I used VASP with PBE to calculate the band gap and mean nearest-neighbour distance of 11 crystals that contain gallium. The table collects the results. With PBE, calculated band gaps usually come out smaller than measured values. I cannot tell from these calculations whether every crystal listed here can be made. Some are known only on paper.

| crystal | structure | band gap (eV) | mean nearest-neighbour distance (Å) |
|---|---|---|---|
| AlGa3In2P6 | C2 | 1.3 | 2.419 |
| AlGa5As6 | C222 | 0.4 | 2.485 |
| Ti6GaPb | Pm-3 | 0.0 | 2.623 |
| Ta3Ga | Pm-3n | 0.0 | 2.673 |
| GaAgTeSe | P4/mmm | 0.0 | 2.855 |
| Ga3NO3 | R-3m | 1.7 | 1.944 |
| Sc3Al2GaN6 | R3 | 2.7 | 1.962 |
| BaGa4Au3 | P4/mmm | 0.0 | 2.787 |
| InGaZnO4 | Imma | 1.5 | 2.051 |
| GaInSe2 | P4/mmm | 0.0 | 2.876 |
| YGa2N3 | Immm | 0.8 | 2.148 |

A mean band gap of 1.7 eV is found for the 3 crystals that contain nitrogen, against 0.4 eV for the remaining ones. I find that a larger band gap usually goes with a smaller mean nearest-neighbour distance here. One deviation concerns AlGa3In2P6 and YGa2N3: with 1.3 eV against 0.8 eV, AlGa3In2P6 has the larger band gap, yet its mean nearest-neighbour distance, 2.419 Å, is larger than the 2.148 Å of YGa2N3.